This brief covers 8 point defects in crystals that contain cobalt. For each, it gives maximum atomic spin moment and density of states near the Fermi level. The values come from PBEsol calculations run in SIESTA. The geometries are r2SCAN-relaxed.

| crystal | crystal structure | defect | max. spin moment of an atom (μB) | DOS within 0.4 eV of the Fermi level (states/eV per atom) |
|---|---|---|---|---|
| Co9Ge4B2 | I-42m | B vacancy, cell of 29 atoms | 0.66 | 1.1 |
| Co4SiGe | Pmc2_1 | Ge-on-Co antisite (next to 8 Co, 2 Ge and 3 Si), cell of 24 atoms | 0.83 | 0.9 |
| NbAlCo2 | Heusler | Al vacancy, cell of 31 atoms | 0.85 | 0.6 |
| Co2B | I4/mcm | 25% P | 0.88 | 1.1 |
| Co | fcc | In-doped, cell of 27 atoms | 1.67 | 1.1 |
| Co7Rh3 | P3m1 | 14.3% Fe | 2.52 | 1.3 |
| FeCo2Ge | Heusler | 25% Ni | 2.88 | 0.9 |
| CoPdO2 | R-3m | Fe-doped, cell of 28 atoms | 3.30 | 0.5 |

Knowing the maximum atomic spin moment of a crystal here says little about its density of states near the Fermi level. For maximum atomic spin moment, Fe-doped CoPdO2 leads with 3.30 μB. The B vacancy in Co9Ge4B2 comes last with 0.66 μB.